## Computed shear modulus, mean nearest-neighbour distance, bulk modulus and density of selected crystals of space group P-6m2 that contain carbon

The shear modulus, mean nearest-neighbour distance, bulk modulus and density in this table were calculated for 10 crystals of space group P-6m2 that contain carbon with MACE-MPA-0. The calculations were run in MACE.

| crystal | shear modulus (GPa) | mean nearest-neighbour distance (Å) | bulk modulus (GPa) | density (g/cm³) |
|---|---|---|---|---|
| Ge3C | 29.53 | 2.131 | 56.75 | 5.21 |
| In2CO | 31.08 | 2.275 | 96.42 | 6.82 |
| Cr2Mo2CN3 | 171.31 | 2.090 | 388.46 | 7.80 |
| HfVAlC | 100.34 | 2.307 | 159.17 | 7.82 |
| HfNbAlC | 89.32 | 2.399 | 149.79 | 8.17 |
| Nb2MoCN2 | 105.78 | 2.208 | 324.88 | 8.20 |
| ScTaCO | 128.29 | 2.229 | 258.32 | 9.33 |
| Hf6AlSiC4 | 122.52 | 2.373 | 187.42 | 10.88 |
| HfTaC2 | 78.97 | 2.167 | 255.24 | 11.63 |
| ZrTa6SiC4 | 75.30 | 2.304 | 242.77 | 12.82 |

At 171.31 GPa, the shear modulus of Cr2Mo2CN3 is the highest listed here. The lowest value, 29.53 GPa, is that of Ge3C. The shear modulus and the bulk modulus tend to rise together: a higher shear modulus usually comes with a higher bulk modulus. For HfVAlC (shear modulus 100.34 GPa, bulk modulus 159.17 GPa) and HfTaC2 (shear modulus 78.97 GPa, bulk modulus 255.24 GPa), the tendency fails: the higher shear modulus belongs to HfVAlC, yet its bulk modulus is lower.